Data on transverse speed of sound and effective hole mass for crystals of space group Imm2 that contain phosphorus

Calculations with PBE in VASP give the transverse speed of sound and effective hole mass of 12 crystals of space group Imm2 that contain phosphorus, collected in the table. Unlike the other columns, the mean atomic mass comes directly from the formula, not from the calculations.

| crystal | transverse speed of sound (km/s) | mean atomic mass (u) | hole mass (mₑ) |
|---|---|---|---|
| Ga2InAsP2 | 2.94 | 65.19 | 0.11 |
| Ga3AsP2 | 3.28 | 57.67 | 0.15 |
| AlGa2As2P | 3.20 | 57.87 | 0.16 |
| Ga2InP3 | 3.17 | 57.86 | 0.18 |
| AlGaInP3 | 3.34 | 50.74 | 0.23 |
| AlGa4P5 | 3.70 | 46.07 | 0.23 |
| Al3SbAsP | 3.27 | 51.43 | 0.23 |
| Al2BAs2P | 3.92 | 40.93 | 0.25 |
| Al3As2P | 3.63 | 43.63 | 0.27 |
| Al3AsP2 | 4.01 | 36.30 | 0.31 |
| Al4GaAs2P3 | 3.74 | 42.04 | 0.40 |
| TiSnP2N6 | 3.97 | 31.26 | 0.90 |

Crystals with a higher mean atomic mass tend to have a lower transverse speed of sound. Compared with Al3SbAsP, Ga3AsP2 has a higher mean atomic mass, 57.67 u against 51.43 u, and nevertheless a higher transverse speed of sound, 3.28 km/s against 3.27 km/s. Crystals that contain indium, 3 in number, average 3.15 km/s in transverse speed of sound, while the rest average 3.64 km/s.